Density, Fermi velocity and mean nearest-neighbour distance of crystals that contain nitrogen, computed values

Listed here are 6 crystals that contain nitrogen together with their density, Fermi velocity and mean nearest-neighbour distance, which were computed with PBEsol using VASP.

```
crystal  structure  density (g/cm³)  mean Fermi velocity (×10⁵ m/s)  mean nearest-neighbour distance (Å)
HgGeN2        P3m1              9.1                             1.7                               1.9435
CrWCN         P3m1             11.9                             3.5                               2.0810
Mo2N          R-3m              9.7                             4.1                               2.1285
B2SbN          R3m              5.5                             4.8                               1.7745
BSi2N         Pmm2              3.1                             8.2                               1.7835
ZrHfCN         R3m             10.2                             8.5                               2.2805
```

In general, a larger mean nearest-neighbour distance goes along with a higher density in this set. The tendency does not hold for every pair. Mo2N has the larger mean nearest-neighbour distance (2.1285 Å against 2.0810 Å for CrWCN), yet its density of 9.7 g/cm³ is lower than that of CrWCN, at 11.9 g/cm³.